### Table of electron affinity, ionisation energy and minimum direct gap for films that contain nitrogen

The table below lists electron affinity, ionisation energy and minimum direct gap for 10 films that contain nitrogen, calculated with LAK in VASP 6.6.1. Crystal structures were relaxed beforehand with r2SCAN.

```
crystal         crystal structure    film  electron affinity (eV)  ionisation energy (eV)  minimum direct gap (eV)
B4PN3(010)                     Cm   6.8 Å                     4.1                     5.9                    2.416
NaNO2(100)                   Imm2   8.9 Å                     3.1                     5.8                    2.858
BaCSNCl(010)               P2_1/m   7.0 Å                     1.3                     5.7                    4.455
Al3AsPN(11-20)               P3m1   7.3 Å                     3.6                     5.5                    1.906
Li2CN2(100)                I4/mmm   5.5 Å                     1.5                     5.0                    3.694
AlN(110)                rock salt  15.7 Å                     3.0                     4.7                    1.750
ScGaN2(11-20)                P3m1   8.4 Å                     2.4                     4.5                    2.179
Sc2AlN3(001)                 C2/m  17.7 Å                     2.6                     3.8                    1.484
YN(001)                 rock salt  14.6 Å                     2.7                     3.5                    0.759
Li4HN(001)                 I4_1/a   9.8 Å                     1.5                     2.5                    1.156
```

BaCSNCl(010) has the largest minimum direct gap, 4.455 eV, and YN(001) the smallest, 0.759 eV. Ionisation energy and minimum direct gap tend to rise together: where ionisation energy is higher, minimum direct gap is usually larger. B4PN3(010) and BaCSNCl(010) do not fit this pattern. Ionisation energy is higher for B4PN3(010) (5.9 eV against 5.7 eV), while its minimum direct gap is smaller (2.416 eV against 4.455 eV).